### Data for crystals with the cubic perovskite structure: calculated minimum direct gaps

This table collects calculated minimum direct gaps for 9 crystals with the cubic perovskite structure. The method throughout is PBEsol0, and the program is PySCF. Before these calculations, the structures had been relaxed with another method, PBEsol. Unlike the other columns, the mean atomic mass was not calculated but simply taken from the formula.

```
crystal  minimum direct gap (eV)  mean atomic mass (u)
CsCdF3                     6.996                  60.5
CsGeI3                     1.522                 117.2
KCdF3                      7.399                  41.7
CsSnI3                     1.322                 126.5
CsCaH3                     4.753                  35.2
RbCdF3                     7.331                  51.0
BaTiO3                     3.947                  46.6
CsCaF3                     9.936                  46.0
CsPbI3                     2.342                 144.2
```

Broadly, the minimum direct gap moves against the mean atomic mass: a higher mean atomic mass mostly goes with a smaller minimum direct gap. CsCdF3 and BaTiO3 show an exception. The mean atomic mass is higher for CsCdF3 (60.5 u, against 46.6 u for BaTiO3), yet the minimum direct gap of CsCdF3 is larger: 6.996 eV against 3.947 eV. Another case that does not follow the tendency involves RbCdF3 and CsCaH3. With 51.0 u, the mean atomic mass of RbCdF3 is higher than the 35.2 u of CsCaH3, while the minimum direct gap of RbCdF3 is larger, 7.331 eV against 4.753 eV. Of the crystals listed, 4 contain fluorine. Their mean minimum direct gap is 7.915 eV, while that of the others is 2.777 eV.